Data memo: volume per atom, shear modulus and Debye temperature of crystals of space group Immm

Calculations with PET-OMat-S in UPET gave the volume per atom, shear modulus and Debye temperature shown below for 12 crystals of space group Immm. Unlike the other columns, the mean atomic mass is fixed by the formula alone.

```
crystal   volume per atom (Å³)  shear modulus (GPa)  mean atomic mass (u)  elastic Debye temperature (K)
Al6Co                   14.938                34.85                 31.55                         427.69
Sc2ZrN3                 11.709               153.87                 37.19                         782.16
Ti2MoN3                  9.761               110.64                 38.95                         637.81
Zr3Ti4N7                10.780               135.06                 40.23                         700.24
MoSn3O8                 12.438                70.53                 48.34                         476.37
Nb3CN2                  11.265               144.00                 53.12                         634.39
Ni6Pd                   11.489                81.80                 65.51                         434.05
Ir3WO8                  11.246                94.23                 74.04                         437.77
NiAg2                   15.323                31.86                 91.48                         242.34
Co2Ir                   11.935               130.76                103.36                         427.46
Hf2NiRu                 16.601                53.17                129.19                         266.41
Pt2Os                   15.101               120.17                193.46                         320.34
```

Sorting by volume per atom shows a tendency: a larger volume per atom is usually paired with a lower Debye temperature. Sc2ZrN3 departs from the tendency relative to Ir3WO8: a larger volume per atom (11.709 Å³ against 11.246 Å³) with a higher Debye temperature (782.16 K against 437.77 K).